# Crystals of two elements: density and Fermi velocity

VASP was used with revPBE to calculate density and Fermi velocity. The calculations cover 6 crystals of two elements. The table below gives the results. The mean atomic mass is fixed by the composition. The calculations play no part in it.

<table>
<tr><th>crystal</th><th>structure</th><th>mean atomic mass (u)</th><th>density (g/cm³)</th><th>mean Fermi velocity (×10⁵ m/s)</th></tr>
<tr><td>LiMg</td><td>CsCl type</td><td>16</td><td>1.24</td><td>9.2</td></tr>
<tr><td>MoSi</td><td>Cmmm</td><td>62</td><td>7.06</td><td>6.3</td></tr>
<tr><td>AlRu</td><td>CsCl type</td><td>64</td><td>7.76</td><td>5.4</td></tr>
<tr><td>HfSi</td><td>Cmmm</td><td>103</td><td>9.56</td><td>5.1</td></tr>
<tr><td>Pt2Si</td><td>I4/mmm</td><td>139</td><td>14.50</td><td>10.4</td></tr>
<tr><td>WMo</td><td>CsCl type</td><td>140</td><td>14.53</td><td>6.2</td></tr>
</table>

Knowing the mean atomic mass of a crystal in this table says little about its Fermi velocity. Pt2Si and WMo stand close together in mean atomic mass, at 139 u and 140 u. In Fermi velocity they are clearly apart, at 10.4 ×10⁵ m/s and 6.2 ×10⁵ m/s. Of all crystals in the table, Pt2Si has the highest Fermi velocity, with 10.4 ×10⁵ m/s. HfSi has the lowest, with 5.1 ×10⁵ m/s.